# Mean nearest-neighbour distance and Drude plasma energy across crystals that contain aluminium

The table below holds calculated values of mean nearest-neighbour distance and Drude plasma energy for 6 crystals that contain aluminium. All of them come from PBE runs in VASP 6.6.1.

```
crystal           mean nearest-neighbour distance (Å)  Drude plasma energy (eV)
Be2AlNi3 (P-3m1)                                2.299                       6.5
Al3CoRu2 (P-3m1)                                2.536                       5.4
TiAlNiCu (P4mm)                                 2.544                       5.2
TiNbAl2 (P4/mmm)                                2.834                       4.9
MnAl (CsCl type)                                2.549                       4.6
Ti5Al (P-62m)                                   2.833                       2.6
```

Crystals with a higher Drude plasma energy mostly have a smaller mean nearest-neighbour distance. TiNbAl2 and MnAl go against this tendency: TiNbAl2 has the higher Drude plasma energy (4.9 eV against 4.6 eV), yet its mean nearest-neighbour distance is larger (2.834 Å against 2.549 Å). Of all entries, TiNbAl2 reaches the largest mean nearest-neighbour distance (2.834 Å), while Be2AlNi3 stays at the smallest (2.299 Å).